The table below lists volume per atom, density of states near the Fermi level and formation energy for 17 crystals of space group Pmm2. All values were calculated with PBEsol in VASP.

```
crystal     volume per atom (Å³)  DOS within 0.2 eV of the Fermi level (states/eV per atom)  formation energy (eV/atom)
MnFe3                       9.91                                                       1.12                     -0.0549
TiAlNi6                    11.15                                                       0.81                     -0.4253
MnCoNi5Pd                  11.18                                                       1.37                      0.0110
CoNiRu                     11.48                                                       1.29                      0.1131
TaAlCo5Ru                  11.63                                                       1.32                     -0.1961
TiFeCoNi                   11.71                                                       0.94                     -0.1977
LiAlSn2O6                  12.16                                                       0.09                     -1.8336
ZnNiPd2                    13.27                                                       0.96                     -0.1858
AlB3Sb2N2                  13.36                                                       0.20                      0.2093
NiPdSiGe                   13.41                                                       0.29                     -0.4078
Cu2AgRh                    13.45                                                       0.76                      0.1797
VCuSeO                     14.43                                                       0.56                     -0.8848
HfTiCuP3                   14.96                                                       0.42                     -0.7873
Cu3Ag3SnP                  15.21                                                       0.24                      0.0999
Li2TiPbSe4                 21.83                                                       0.24                     -0.9231
In2B2Sb3As                 24.05                                                       0.18                      0.3679
CsGaSeO                    24.97                                                       0.22                     -1.0914
```

In2B2Sb3As comes out with the highest formation energy, 0.3679 eV/atom. At the other end is LiAlSn2O6, with -1.8336 eV/atom. Sorting by formation energy doesn't bring the density of states near the Fermi level into any clear order. Split the table by whether the crystals contain oxygen. The 3 that do average -1.2699 eV/atom in formation energy, the others -0.1569 eV/atom.